**Worked example: the minimum direct gaps of crystals of space group Cm that contain sulfur**

The following table gives calculated values for the minimum direct gaps of 16 crystals of space group Cm that contain sulfur. The calculations were carried out in GPAW with PBE+D3(BJ). The mean atomic mass is included for comparison. It is fixed by the formula and is not a computed result.

| crystal | minimum direct gap (eV) | mean atomic mass (u) |
|---|---|---|
| Sb2AsPS6 | 1.464 | 54.18 |
| Sn5SeS9 | 1.143 | 64.07 |
| Ga8Se7S | 0.856 | 71.42 |
| GeSn2Se4S2 | 0.458 | 76.67 |
| Mo4Se7S | 1.125 | 80.72 |
| W2MoSe2S4 | 1.458 | 83.31 |
| Sn2Se3S | 0.840 | 84.40 |
| Mo3TeSe4S | 1.171 | 84.82 |
| GaIn5Se4S2 | 0.504 | 85.32 |
| Hf2SnSe3S3 | 0.822 | 89.86 |
| HfSn2Se5S | 0.551 | 93.65 |
| Hf5Se7S3 | 0.559 | 102.76 |
| BiSb3Te3S3 | 0.404 | 105.32 |
| Sb4Te4SeS | 0.261 | 110.85 |
| Sb6Te6Se2S | 0.309 | 112.41 |
| Bi4Te3S3 | 0.447 | 131.49 |

- When we compare minimum direct gap and mean atomic mass, we find that they tend to move in opposite directions: a larger minimum direct gap mostly goes with a lower mean atomic mass.
- The trend does not hold for Mo3TeSe4S and GeSn2Se4S2. Although the minimum direct gap of Mo3TeSe4S is larger (1.171 eV compared with 0.458 eV), its mean atomic mass of 84.82 u is higher than the 76.67 u of GeSn2Se4S2.
- It is useful to divide the table into two groups. For the 3 crystals that contain molybdenum, the mean minimum direct gap is 1.251 eV. For the other crystals it is 0.663 eV.